### Point defects in crystals that contain oxygen: change in volume per atom and distance to the site's neighbours

For 11 point defects in crystals that contain oxygen, the change in volume per atom and distance to the site's neighbours given here were computed with MACE-MPA-0, using MACE.

| crystal | crystal structure | defect | change in volume (%) | mean distance to neighbours (Å) |
|---|---|---|---|---|
| Ta2O5 | Pmmn | 25% Al | -3.4 | 1.9443 |
| SrTiO3 | cubic perovskite | 12.5% Lu | -1.0 | 2.6814 |
| MgZnO2 | P-6m2 | 6.25% N | 0.0 | 2.0302 |
| TiO2 | Pnnm | 6.25% H, −1.5% biaxial strain in the (100) plane | 0.4 | 2.0671 |
| Ta3NbO10 | Pm | 5% F | 0.8 | 2.1202 |
| CaLa2SnO6 | R-3 | In-doped, cell of 40 atoms | 1.1 | 2.1767 |
| Mg2Zr3O8 | P6_3mc | Bi-doped, cell of 26 atoms | 2.5 | 2.2908 |
| Zn5CdO6 | P3m1 | Y-doped, cell of 36 atoms | 2.8 | 2.1966 |
| LiRhO2 | Fd-3m | Cd-doped, cell of 32 atoms | 4.1 | 2.2981 |
| ZrO2 | C2/m | 25% Y | 5.9 | 2.2988 |
| SiO2 | P3_121 | Al-doped, cell of 27 atoms | 7.7 | 1.7491 |

No consistent pattern links the change in volume per atom to the distance to the site's neighbours among these crystals. At 7.7 %, the change in volume per atom of Al-doped SiO2 is the largest listed, whereas that of Ta2O5 with 25% Al, at -3.4 %, is the smallest.